For 19 films with (11-20) faces, the table reports the density of states near the Fermi level, work function and surface energy as calculated with PBEsol in SIESTA 5.4.2.

| crystal | crystal structure | film | DOS within 0.2 eV of the Fermi level (states/eV per atom) | work function (eV) | surface energy (J/m²) |
|---|---|---|---|---|---|
| LaY2(11-20) | P-6m2 | 7.2 Å | 1.690 | 2.10 | 1.14 |
| Li5Mg(11-20) | P-6m2 | 4.6 Å | 0.595 | 2.34 | 0.65 |
| ZrHfC2(11-20) | R-3m | 6.6 Å | 0.238 | 2.88 | 3.71 |
| HfWN2(11-20) | P-6m2 | 5.5 Å | 0.193 | 3.24 | 1.07 |
| Ta2C(11-20) | CdI2 type | 6.2 Å | 0.919 | 3.28 | 4.05 |
| Ti2CN(11-20) | R-3m | 9.0 Å | 0.433 | 3.41 | 3.66 |
| MoC(11-20) | WC type | 7.2 Å | 0.448 | 3.99 | 3.88 |
| Al3Rh(11-20) | P-6m2 | 8.7 Å | 0.536 | 4.02 | 1.69 |
| TiCuSb(11-20) | P6_3/mmc | 9.0 Å | 1.073 | 4.10 | 1.11 |
| NiPdBi2(11-20) | P-3m1 | 8.5 Å | 0.604 | 4.28 | 0.97 |
| Ti2Co2NiSi4(11-20) | P3m1 | 5.6 Å | 0.683 | 4.30 | 2.06 |
| NiCu(11-20) | R-3m | 7.4 Å | 1.004 | 4.35 | 2.74 |
| TaSnS2(11-20) | P6_3/mmc | 4.9 Å | 0.410 | 4.41 | 1.28 |
| GaCu2Bi(11-20) | P-6m2 | 8.1 Å | 0.532 | 4.44 | 0.86 |
| AuPd2Sn2(11-20) | P3m1 | 8.9 Å | 0.432 | 4.53 | 1.06 |
| TiNiSi4(11-20) | R-3m | 5.5 Å | 0.585 | 4.53 | 1.79 |
| Ge7C(11-20) | P3m1 | 5.7 Å | 0.198 | 4.57 | 0.59 |
| Ni2SeS(11-20) | P-6m2 | 5.3 Å | 0.769 | 5.01 | 0.76 |
| TlAuP2(11-20) | R3m | 8.1 Å | 0.589 | 5.17 | 0.49 |

The work function and the density of states near the Fermi level show no clear relation in this table. No crystal here exceeds LaY2(11-20) in density of states near the Fermi level (1.690 states/eV per atom), and none falls below HfWN2(11-20) (0.193 states/eV per atom). HfWN2(11-20) and Ta2C(11-20) have nearly the same work function (3.24 eV and 3.28 eV) but clearly different densities of states near the Fermi level (0.193 states/eV per atom and 0.919 states/eV per atom).